Listed are 12 crystals of space group R3m that contain sulfur with their mean nearest-neighbour distance, formation energy and density, as calculated with PET-MAD-S 1.6 in UPET. Mean atomic mass is fixed by the formula and needs no calculation.

```
crystal,mean atomic mass (u),mean nearest-neighbour distance (Å),formation energy (eV/atom),density (g/cm³)
Hg2SnPb2S5,109.5,2.847,-0.3997,7.59
SrGeS3,51.3,2.695,-0.7056,3.82
Hg5Te2Se2S,144.8,2.680,-0.2099,7.69
Hg2TeS,140.2,2.638,-0.1769,7.58
Hg5Se2S3,125.7,2.600,-0.2323,7.57
CdHg4S5,107.5,2.562,-0.3473,6.87
MgPbS2,73.9,2.550,-1.0317,4.34
Mg5SeS4,32.9,2.462,-1.6306,2.33
ZnCdSeS,72.2,2.415,-0.8577,5.00
CuInS2,60.6,2.365,-0.5829,5.15
AlAgSeS,61.5,2.321,-0.6780,4.37
Cu5SeS4,52.5,2.241,-0.2761,4.90
```

The highest formation energy, -0.1769 eV/atom, belongs to Hg2TeS, the lowest, -1.6306 eV/atom, to Mg5SeS4. Formation energy and density tend to rise together, a higher formation energy mostly going with a higher density. The tendency does not hold for Hg5Se2S3 and Hg2SnPb2S5: the formation energy of Hg5Se2S3 is higher (-0.2323 eV/atom against -0.3997 eV/atom), while its density is lower (7.57 g/cm³ against 7.59 g/cm³). A second deviation occurs between AlAgSeS and ZnCdSeS, where the higher formation energy belongs to AlAgSeS (-0.6780 eV/atom against -0.8577 eV/atom) but the density of AlAgSeS, 4.37 g/cm³, is lower than that of ZnCdSeS, 5.00 g/cm³. Crystals that contain mercury, 5 in number, average a formation energy of -0.2732 eV/atom, the others -0.8232 eV/atom.